The band gap and effective hole mass of 9 crystals of space group P3m1 that contain sulfur were obtained from WC calculations performed with FLEUR MaX-R8.1 and are collected in the table. The crystal structures had been relaxed beforehand with PBEsol. The column for the mean atomic mass is given by the formula and does not depend on the calculations.

```json
[
  {"crystal": "NaLiS2", "band gap (eV)": 1.1, "mean atomic mass (u)": 24, "hole mass (mₑ)": 1.307},
  {"crystal": "CuAsS2", "band gap (eV)": 0.5, "mean atomic mass (u)": 51, "hole mass (mₑ)": 0.323},
  {"crystal": "CaHfS3", "band gap (eV)": 1.1, "mean atomic mass (u)": 63, "hole mass (mₑ)": 0.570},
  {"crystal": "MgZnHgS3", "band gap (eV)": 0.8, "mean atomic mass (u)": 64, "hole mass (mₑ)": 0.341},
  {"crystal": "Zn2Cd2SeS3", "band gap (eV)": 0.7, "mean atomic mass (u)": 66, "hole mass (mₑ)": 0.312},
  {"crystal": "MgCdHgS3", "band gap (eV)": 0.7, "mean atomic mass (u)": 72, "hole mass (mₑ)": 0.249},
  {"crystal": "SrHfS3", "band gap (eV)": 1.3, "mean atomic mass (u)": 72, "hole mass (mₑ)": 0.638},
  {"crystal": "BaHfS3", "band gap (eV)": 1.4, "mean atomic mass (u)": 82, "hole mass (mₑ)": 0.856},
  {"crystal": "MgPb2SeS2", "band gap (eV)": 0.9, "mean atomic mass (u)": 97, "hole mass (mₑ)": 0.664}
]
```

Where the band gap is larger, the effective hole mass is mostly larger too. Not every pair fits. For CaHfS3 the band gap is 1.1 eV and the effective hole mass is 0.570 mₑ. For MgPb2SeS2 they are 0.9 eV and 0.664 mₑ. The effective hole mass of CaHfS3 is smaller, although its band gap is larger. Of all entries, BaHfS3 has the largest band gap and CuAsS2 the smallest, with 1.4 eV and 0.5 eV respectively. Descending one group in the series CaHfS3 1.1 eV, SrHfS3 1.3 eV, BaHfS3 1.4 eV, with all other elements unchanged, leads to a higher band gap at each step. For the 3 entries that contain hafnium, the band gap averages 1.3 eV. The remaining entries average 0.8 eV. Band gaps calculated with WC are usually smaller than measured ones.